Computed values of mean nearest-neighbour distance, maximum zone-centre phonon frequency without LO shift and minimum optical phonon frequency, crystals with the half-Heusler structure

The table below lists 17 crystals with the half-Heusler structure with their mean nearest-neighbour distance, maximum zone-centre phonon frequency without LO shift and minimum optical phonon frequency. All values were calculated with SevenNet-l3i5 in SevenNet.

| crystal | mean nearest-neighbour distance (Å) | max. phonon at Γ, no LO shift (cm⁻¹) | min. optical phonon at Γ (cm⁻¹) |
|---|---|---|---|
| RbNaSe | 3.2870 | 108 | 95 |
| PtSiPb | 2.7727 | 132 | 32 |
| ThPtSn | 2.9542 | 138 | 96 |
| RbLiSe | 3.1911 | 141 | 103 |
| MnPdSb | 2.7050 | 143 | 126 |
| AlInAu | 2.7701 | 148 | 120 |
| HfCoBi | 2.7663 | 161 | -91 |
| MnHgSi | 2.7119 | 171 | 126 |
| ZnPtSi | 2.5469 | 185 | 148 |
| MnPtSi | 2.5480 | 189 | 135 |
| MnCoSb | 2.5221 | 204 | 162 |
| VNiAs | 2.4436 | 212 | 141 |
| NbFeSb | 2.5847 | 219 | 148 |
| HfPtSi | 2.6409 | 232 | 174 |
| PdPtSi | 2.4817 | 277 | 152 |
| TiNiSi | 2.4069 | 312 | 282 |
| VRuSi | 2.4625 | 376 | 278 |

The mean nearest-neighbour distance is largest for RbNaSe (3.2870 Å) and smallest for TiNiSi (2.4069 Å). The mean nearest-neighbour distance and the maximum zone-centre phonon frequency without LO shift tend to move in opposite directions: where the mean nearest-neighbour distance is larger, the maximum zone-centre phonon frequency without LO shift is usually lower. HfPtSi and ZnPtSi go against this tendency. With a mean nearest-neighbour distance of 2.6409 Å, HfPtSi is above ZnPtSi (2.5469 Å), while the maximum zone-centre phonon frequency without LO shift of HfPtSi, 232 cm⁻¹, is higher than that of ZnPtSi, 185 cm⁻¹. The mean nearest-neighbour distance is almost equal for VNiAs (2.4436 Å) and VRuSi (2.4625 Å). Their maximum zone-centre phonon frequency without LO shift differs clearly, with 212 cm⁻¹ against 376 cm⁻¹.

A negative number in the phonon table stands for an imaginary frequency. It tells us that the structure is not stable in this form.